For 6 crystals of space group P31m, band gaps were computed at the PBE level using PySCF 2.15.1 and are summarized in the table. The calculations used structures relaxed at the PBEsol level. Unlike the other columns, the mean atomic mass follows from the chemical formula rather than from calculation.

| crystal | band gap (eV) | mean atomic mass (u) |
|---|---|---|
| Al9Ga2InN12 | 2.782 | 27.72 |
| Si3GePb2C6 | 1.437 | 53.61 |
| Al6SbAs5 | 1.387 | 54.86 |
| Al2In3BN6 | 0.891 | 41.11 |
| Al2GaIn3N6 | 0.821 | 46.02 |
| Sc5AlN6 | 0.692 | 27.98 |

Among the listed crystals, band gap is largest for Al9Ga2InN12 (2.782 eV) and smallest for Sc5AlN6 (0.692 eV). Band gap varies independently of mean atomic mass across the listed crystals, as far as the table shows. For Al9Ga2InN12 and Sc5AlN6, mean atomic mass agrees closely (27.72 u against 27.98 u), but band gap does not (2.782 eV against 0.692 eV).